## Density and mean nearest-neighbour distance of crystals of space group P-31m

We take 14 crystals of space group P-31m and compare their density and mean nearest-neighbour distance, calculated with PET-OMAD-S using UPET 0.3.1. The formula alone gives the mean atomic mass. It does not depend on the calculations.

```
crystal,density (g/cm³),mean nearest-neighbour distance (Å),mean atomic mass (u)
Li2NbF6,3.78,1.9927,25
GaSiO3,4.21,1.8072,29
Li2HfF6,5.18,2.0051,34
CdAs2O6,5.83,1.9157,40
Nb2PbO6,6.32,2.0492,54
PbAs2O6,6.45,1.9459,50
AlGaIn2O4,6.61,2.0254,49
Ti10CuSn6,6.83,2.6413,74
CaTa2O6,6.98,2.0317,55
HgAs2O6,7.04,1.9239,50
CaW2O6,7.23,2.0152,56
Nb2N,8.37,2.1465,67
AuPd2Te6,8.93,2.7288,131
W2Si,12.61,2.4446,132
```

The mean nearest-neighbour distance spans from GaSiO3, at 1.8072 Å, to AuPd2Te6, at 2.7288 Å. As the mean atomic mass goes up, the mean nearest-neighbour distance mostly goes up with it. Take CdAs2O6 and Li2NbF6: the mean atomic mass is higher for CdAs2O6 (40 u against 25 u), but the mean nearest-neighbour distance is smaller (1.9157 Å against 1.9927 Å).